Calculated volume per atom and longitudinal speed of sound of crystals of three elements

Each row of the table below is one of 12 crystals of three elements. The columns give the volume per atom and longitudinal speed of sound, which we calculated with MACE-MPA-0+D3(BJ) in MACE.

```
crystal	volume per atom (Å³)	longitudinal speed of sound (km/s)
ScBi3O6 (R3)	15.24	3.953
Si3Pb3N8 (P-6)	13.75	4.133
Na3AsS4 (I-43m)	20.74	4.162
Ga2SbAs (Pmc2_1)	25.70	4.329
NbInC2 (P6_3mc)	15.40	5.128
SrLi4N2 (I4_1/amd)	13.20	6.131
Ce3ZrO8 (P4/mmm)	12.78	6.520
InPO4 (I4_1/amd)	11.21	6.843
SiSnC2 (P-4m2)	12.98	7.042
VGaO4 (Cmmm)	10.12	7.750
TaNb3N4 (Pmm2)	10.76	7.875
ScAl3O6 (R3)	9.26	9.612
```

The volume per atom and the longitudinal speed of sound tended to move in opposite directions. Crystals whose volume per atom was larger mostly had a longitudinal speed of sound that was lower. The trend breaks for Ga2SbAs and ScBi3O6. Although the volume per atom of Ga2SbAs is larger (25.70 Å³, compared with 15.24 Å³ for ScBi3O6), the longitudinal speed of sound of Ga2SbAs is higher (4.329 km/s, compared with 3.953 km/s). The tendency did not hold for NbInC2 and Si3Pb3N8 either. Although NbInC2 had a larger volume per atom (15.40 Å³, compared with 13.75 Å³ for Si3Pb3N8), its longitudinal speed of sound (5.128 km/s) was higher than that of Si3Pb3N8 (4.133 km/s). Averaged over the 5 crystals that contain oxygen, the volume per atom was 11.72 Å³. Averaged over the others, it was 16.08 Å³.